### Results for point defects in crystals that contain sulfur: change in volume per atom and distance to the site's neighbours

Calculations with rVV10 in Quantum ESPRESSO 7.5 gave the change in volume per atom and distance to the site's neighbours of 7 point defects in crystals that contain sulfur. These values are collected in the table.

```
crystal   crystal structure                                                              defect  change in volume (%)  mean distance to neighbours (Å)
Ge4Se3S                  Pm                                                            16.7% Cl                  -1.3                           2.9415
TaWSe2S2               P3m1                                           I-doped, cell of 24 atoms                   0.5                           2.8062
MoS2               P6_3/mmc                                           K-doped, cell of 24 atoms                   5.3                           2.7735
WMoTe3S                P3m1                                          Hf-doped, cell of 24 atoms                   2.4                           2.7211
GaInSeS               P-6m2                                          Cl-doped, cell of 32 atoms                   0.0                           2.6145
NbMoS4                P-6m2  Re-doped, +3% biaxial strain in the (0001) plane, cell of 24 atoms                  -0.8                           2.4395
SiS2                   Ibam                                          Ge-doped, cell of 48 atoms                   0.3                           2.2545
```

- The distance to the site's neighbours ranges from 2.2545 Å for Ge-doped SiS2 to 2.9415 Å for Ge4Se3S with 16.7% Cl.
- The distance to the site's neighbours and the change in volume per atom are not clearly related here.
- Averaged over the 3 crystals that contain selenium, the distance to the site's neighbours is 2.7874 Å. Averaged over the others, it is 2.5471 Å.